For 6 sheets that contain tin, the table gives the band gap, electron affinity and ionisation energy as calculated with PBEsol+D3(BJ) in GPAW 26.7.0. The geometries come from an earlier relaxation with PBE+D3(BJ).

```
crystal           form  band gap (eV)  electron affinity (eV)  ionisation energy (eV)
BaSnF4        2 layers          3.341                    2.27                     5.6
SnO           2 layers          0.950                    3.49                     4.4
SnSeS     single layer          0.912                    5.13                     6.0
SnSe2         5 layers          0.456                    5.38                     5.8
GeSn2Se6  single layer          0.312                    5.50                     5.8
GeSnSe4   single layer          0.208                    5.38                     5.6
```

Crystals with a larger electron affinity tend to have a smaller band gap, though not without exception. GeSn2Se6 and GeSnSe4 go against this tendency: GeSn2Se6 has the larger electron affinity of the two (5.50 eV against 5.38 eV), yet its band gap, 0.312 eV, is larger than that of GeSnSe4, 0.208 eV. With 3.341 eV, BaSnF4 has the largest band gap of all, while the band gap of GeSnSe4, 0.208 eV, is the smallest in the table.